Table of basal-plane lattice thermal conductivity at 300 K and mean nearest-neighbour distance for a set of crystals of space group P-4m2 that contain sulfur

This table brings together the basal-plane lattice thermal conductivity at 300 K and mean nearest-neighbour distance of 8 crystals of space group P-4m2 that contain sulfur. The numbers come from calculations with PBEsol in GPAW 26.7.0.

```
crystal  basal-plane lattice thermal conductivity at 300 K (W/(m K))  mean nearest-neighbour distance (Å)
Be2SeS                                                            98                               2.1438
Be2TeS                                                            57                               2.2197
ZnBeS2                                                            35                               2.1728
Zn2SeS                                                            20                               2.3579
CdZnS2                                                            15                               2.3798
MgCdS2                                                            12                               2.4648
Cd2SeS                                                            10                               2.5536
ZnHgS2                                                             4                               2.3877
```

The largest mean nearest-neighbour distance belongs to Cd2SeS and the smallest mean nearest-neighbour distance to Be2SeS, with 2.5536 Å and 2.1438 Å respectively. The mean nearest-neighbour distance and the basal-plane lattice thermal conductivity at 300 K pull in opposite directions. A larger mean nearest-neighbour distance usually means a lower basal-plane lattice thermal conductivity at 300 K. An exception to this trend shows up with Be2TeS and ZnBeS2. Although Be2TeS has the larger mean nearest-neighbour distance of the two (2.2197 Å against 2.1728 Å), its basal-plane lattice thermal conductivity at 300 K is higher, at 57 W/(m K) against 35 W/(m K).